### Crystals of two elements and their effective hole mass and minimum direct gap

Calculations with PBE, run in FLEUR, provide the effective hole mass and minimum direct gap of the 10 crystals of two elements listed below. Before the calculations, the structures were relaxed with r2SCAN.

| crystal | structure | hole mass (mₑ) | minimum direct gap (eV) |
|---|---|---|---|
| GaAs | wurtzite | 0.1 | 0.469 |
| BAs | zinc blende | 0.2 | 3.275 |
| BeTe | zinc blende | 0.3 | 3.640 |
| CuI | zinc blende | 0.4 | 1.176 |
| AgI | zinc blende | 0.4 | 1.340 |
| KI | CsCl type | 0.8 | 3.687 |
| SrO | rock salt | 0.9 | 3.406 |
| CsI | CsCl type | 1.0 | 3.877 |
| PbCl2 | Pnma | 2.1 | 3.975 |
| CdF2 | fluorite | 2.9 | 3.569 |

As a rule, those crystals whose effective hole mass is larger also have a minimum direct gap that is larger. An exception is CuI compared with BAs. Its effective hole mass is larger: 0.4 mₑ versus 0.2 mₑ. Its minimum direct gap is smaller: 1.176 eV versus 3.275 eV. The minimum direct gap ranges from 0.469 eV for GaAs to 3.975 eV for PbCl2.